Surface energy, electron affinity, ionisation energy and mean nearest-neighbour distance of films with (001) faces

Calculations with PBE in the unnamed code were performed for 10 films with (001) faces, and the resulting surface energy, electron affinity, ionisation energy and mean nearest-neighbour distance are collected in the table below.

```
crystal       crystal structure    film  surface energy (J/m²)  electron affinity (eV)  ionisation energy (eV)  mean nearest-neighbour distance (Å)
In2MoO6(001)           P4_2/mnm  14.4 Å                    1.1                   3.584                     4.7                               1.9763
TiO2(001)                  Pnma   9.0 Å                    0.7                   4.076                     6.6                               1.8585
SiO2(001)                rutile   8.1 Å                    2.5                   4.375                     6.8                               1.7034
CdAs(001)                  Pbca  12.3 Å                    0.3                   4.102                     4.5                               2.5668
Fe2TeO6(001)           P4_2/mnm  17.9 Å                    0.9                   5.365                     5.5                               1.9104
RbF(001)              rock salt  11.5 Å                    0.1                   0.831                     5.7                               2.8210
PdTe2(001)                 Pa-3   6.8 Å                    0.2                   4.675                     4.9                               2.7170
FeSiO3(001)                C2/c   9.9 Å                    1.3                   4.668                     4.9                               1.7005
BaF2(001)                  Pnma  12.0 Å                    0.4                   0.967                     6.8                               2.5989
CaBr2(001)               rutile   4.4 Å                    0.2                   2.601                     7.3                               2.8028
```

Crystals with a larger mean nearest-neighbour distance mostly have a lower surface energy. An exception is found in In2MoO6(001) and TiO2(001): In2MoO6(001) has the larger mean nearest-neighbour distance of the two (1.9763 Å against 1.8585 Å), yet its surface energy is higher than that of TiO2(001) (1.1 J/m² against 0.7 J/m²). The lowest surface energy is obtained for RbF(001), with 0.1 J/m², and the highest for SiO2(001), with 2.5 J/m².